The table covers 10 point defects in crystals that contain zirconium. Its columns give the gap between filled and empty levels and maximum atomic spin moment, computed with LDA in VASP 6.6.1. Structural relaxation was done first, with r2SCAN, not with the method used for the values here.

| crystal | crystal structure | defect | gap between filled and empty levels (eV) | max. spin moment of an atom (μB) |
|---|---|---|---|---|
| ZrSiO4 | I4_1/a | In-doped, cell of 60 atoms | 0.000 | 0.06 |
| ZrHfO4 | I-4m2 | 20% Y | 0.000 | 0.11 |
| ZrHf2GeO8 | I-42m | F interstitial, cell of 25 atoms | 0.000 | 0.17 |
| Zr3Si3N8 | R3 | C-doped, cell of 28 atoms | 0.117 | 0.19 |
| Zr3TiO8 | P-43m | Bi-doped, cell of 48 atoms | 0.209 | 0.20 |
| Ba4Zr3O10 | I4/mmm | Cs-doped, cell of 34 atoms | 0.000 | 0.24 |
| ZrSn2S6 | – | 8.33% P, sheet | 0.225 | 0.26 |
| ZrO2 | I4_1/amd | P-doped, cell of 30 atoms | 0.471 | 0.30 |
| Mg2ZrO4 | I-42d | 12.5% N | 0.324 | 0.51 |
| Zr2HfTiO8 | I-42m | Nb-doped, cell of 60 atoms | 0.407 | 0.72 |

The largest maximum atomic spin moment belongs to Nb-doped Zr2HfTiO8, with 0.72 μB. The smallest maximum atomic spin moment belongs to In-doped ZrSiO4, with 0.06 μB. Crystals with a larger gap between filled and empty levels tend to have a larger maximum atomic spin moment as well. The rule is not strict. C-doped Zr3Si3N8 is an exception. Its gap between filled and empty levels is larger than that of Cs-doped Ba4Zr3O10 (0.117 eV against 0.000 eV). Yet its maximum atomic spin moment is smaller: 0.19 μB against 0.24 μB.